Survey of minimum direct gaps in crystals that contain phosphorus

Calculations with r2SCAN+rVV10 in VASP gave the minimum direct gaps of the 12 crystals that contain phosphorus shown below. Prior to the calculations, each structure was relaxed using PBEsol. The mean atomic mass is not a computed result. It follows from the chemical formula.

```
crystal     structure  mean atomic mass (u)  minimum direct gap (eV)
Al3GaIn2P6         Cm                 47.18                    1.869
BaLiP           P-62m                 58.41                    0.992
GaB3P2N2         P3m1                 24.01                    0.741
AlIn2P3          P3m1                 58.26                    1.722
AlInAsP          P3m1                 61.92                    1.724
Li2FeP2Te6       P312                 81.57                    0.259
K3Li3AsP          R3m                 30.50                    1.726
AlIn3P4           R3m                 61.92                    1.534
Al5GaP6            Pm                 32.54                    1.860
GaBPN            P3m1                 31.38                    0.735
Ga3In2P5          R3m                 59.37                    1.198
Al6As2PN3          Cm                 32.06                    0.589
```

The largest minimum direct gap in the table belongs to Al3GaIn2P6 (1.869 eV), the smallest to Li2FeP2Te6 (0.259 eV). Sorting by mean atomic mass gives no consistent order in minimum direct gap. Dividing the table by whether the crystals contain nitrogen gives 3 crystals with a mean minimum direct gap of 0.688 eV and a remainder with a mean of 1.432 eV. With almost equal mean atomic masses, 58.41 u for BaLiP and 58.26 u for AlIn2P3, the two crystals still differ markedly in minimum direct gap: 0.992 eV against 1.722 eV.